Below are calculated values of the effective hole mass and volume per atom for 11 crystals of three elements, obtained with RPBE in GPAW 26.7.0.

| crystal | hole mass (mₑ) | volume per atom (Å³) |
|---|---|---|
| MgZnTe2 (P-4m2) | 0.303 | 33.0 |
| PbTiO3 (cubic perovskite) | 0.464 | 12.8 |
| ScInN2 (R-3m) | 0.429 | 12.5 |
| YTlS2 (R-3m) | 0.384 | 27.6 |
| CdZnS2 (P-4m2) | 0.348 | 23.8 |
| Mg3ZnTe4 (P-43m) | 0.372 | 34.3 |
| MgZn3Te4 (P-43m) | 0.239 | 31.8 |
| BaTiO3 (R3m) | 1.620 | 14.1 |
| AlInP2 (P-4m2) | 0.245 | 24.0 |
| TiSiO4 (Cmmm) | 2.016 | 9.6 |
| YInN2 (R-3m) | 0.634 | 14.1 |

The effective hole mass tends to run against the volume per atom, being smaller for most crystals whose volume per atom is larger. Mg3ZnTe4 and AlInP2 run against this tendency. Although the volume per atom of Mg3ZnTe4 is larger, 34.3 Å³ as against 24.0 Å³, its effective hole mass (0.372 mₑ) is larger than that of AlInP2 (0.245 mₑ). The mean effective hole mass is 1.367 mₑ among the 3 crystals that contain oxygen and 0.369 mₑ among those that do not.